# Summary of surface energy, band gap and electron affinity across films with (010) faces that contain sulfur

I've put the surface energy, band gap and electron affinity of 8 films with (010) faces that contain sulfur into the table below. The figures come from PBEsol calculations run in GPAW.

```
crystal         crystal structure   film  surface energy (J/m²)  band gap (eV)  electron affinity (eV)
BaCSNCl(010)               P2_1/m  4.6 Å                  0.209           4.14                    2.35
CsSO2F(010)                  Pnma  9.5 Å                  0.161           4.04                    2.28
Zn2CdHgS4(010)                 Cm  3.9 Å                  0.290           2.41                    3.77
ZnCd3Se3S(010)                 Cm  4.2 Å                  0.270           2.32                    3.66
Sn2S3(010)                   Pnma  7.6 Å                  0.405           1.62                    4.17
ZrS2(010)                  P2_1/c  9.5 Å                  1.070           0.74                    3.40
Ge4TeSeS2(010)                 Cm  7.9 Å                  0.288           0.73                    4.11
Ge3TeSeS(010)                  Cm  7.9 Å                  0.304           0.72                    4.14
```

Of all the crystals here, BaCSNCl(010) has the largest band gap (4.14 eV) and Ge3TeSeS(010) the smallest (0.72 eV). Broadly, the larger the band gap, the smaller the electron affinity, though the rule is not strict. Zn2CdHgS4(010) has a larger band gap than ZrS2(010) (2.41 eV against 0.74 eV), but its electron affinity, 3.77 eV, is larger than that of ZrS2(010), 3.40 eV. Averaged over the 3 crystals that contain selenium, the band gap is 1.26 eV. For the others it is 2.59 eV.